Table: mean nearest-neighbour distance and density for crystals that contain nitrogen

For this entry we calculated the mean nearest-neighbour distance and density of 15 crystals that contain nitrogen, using MACE-MPA-0 as implemented in MACE 0.3.16. The mean atomic mass is not a calculated result. It follows directly from the formula.

```
crystal     structure  mean nearest-neighbour distance (Å)  mean atomic mass (u)  density (g/cm³)
Sc2BN3          P-3m1                               2.1008                  23.8            4.091
Zr2HfTiN4        Pmm2                               2.2128                  58.1            8.386
LuY2N3          P-3m1                               2.4223                  65.8            7.598
ZrNbVN3          I4mm                               2.1056                  46.2            7.021
Y2InBN4            Cm                               1.8288                  44.9            4.137
TiW2N3          P-6m2                               2.1535                  76.3           12.845
TaVN2          P4/mmm                               2.1298                  65.0           11.031
Si2CN4         P2_1/m                               1.5852                  17.7            3.208
Hf5Ti3N8         C2/m                               2.2083                  71.8           10.855
ScAl3Ga2N6         Cm                               1.9245                  29.1            4.188
Si5GeN8            Pm                               1.7473                  23.2            3.536
ZrWN2           P-3m1                               2.2213                  75.8           11.233
TaNbCN           P3m1                               2.2424                  75.0           11.008
ZrTi2N3          Immm                               2.1437                  38.2            6.005
Ti2CrN3          Immm                               2.0614                  31.6            5.761
```

If you sort by mean atomic mass, you will see the mean nearest-neighbour distance climb along with it for most of the crystals, though not for every one. Take TiW2N3 (mean atomic mass 76.3 u, mean nearest-neighbour distance 2.1535 Å) and LuY2N3 (mean atomic mass 65.8 u, mean nearest-neighbour distance 2.4223 Å). The first has the higher mean atomic mass, but its mean nearest-neighbour distance is smaller, which goes against the trend. Of all the entries, LuY2N3 has the largest mean nearest-neighbour distance, at 2.4223 Å, and Si2CN4 has the smallest, at 1.5852 Å.